The table lists substitution energy and distance to the site's neighbours for 7 cadmium-doped crystals. I calculated every value with PET-OMAD-S, running UPET.

<table>
<tr><th>crystal</th><th>crystal structure</th><th>defect</th><th>substitution energy (eV)</th><th>mean distance to neighbours (Å)</th></tr>
<tr><td>CaPd5</td><td>P6/mmm</td><td>Cd-doped, cell of 36 atoms</td><td>2.35</td><td>3.2551</td></tr>
<tr><td>Al2Pt</td><td>antifluorite</td><td>Cd-doped, cell of 24 atoms</td><td>1.32</td><td>2.6636</td></tr>
<tr><td>GaAlP2</td><td>P-4m2</td><td>Cd-doped, cell of 32 atoms</td><td>1.66</td><td>2.4953</td></tr>
<tr><td>Nb3In</td><td>Pm-3n</td><td>Cd-doped, cell of 32 atoms</td><td>0.66</td><td>2.9342</td></tr>
<tr><td>ZnHg2Te3</td><td>Imm2</td><td>Cd-doped, cell of 30 atoms</td><td>0.04</td><td>2.8089</td></tr>
<tr><td>Al</td><td>fcc</td><td>Cd-doped, cell of 27 atoms</td><td>0.51</td><td>2.8860</td></tr>
<tr><td>Ga2InN3</td><td>P3m1</td><td>Cd-doped, cell of 36 atoms</td><td>1.71</td><td>2.1756</td></tr>
</table>

Of all the crystals here, Cd-doped CaPd5 has the highest substitution energy (2.35 eV) and Cd-doped ZnHg2Te3 the lowest (0.04 eV). For these crystals, the distance to the site's neighbours does not follow the substitution energy in any obvious way. The defects are neutral, and their energies are for atoms exchanged with the pure elements.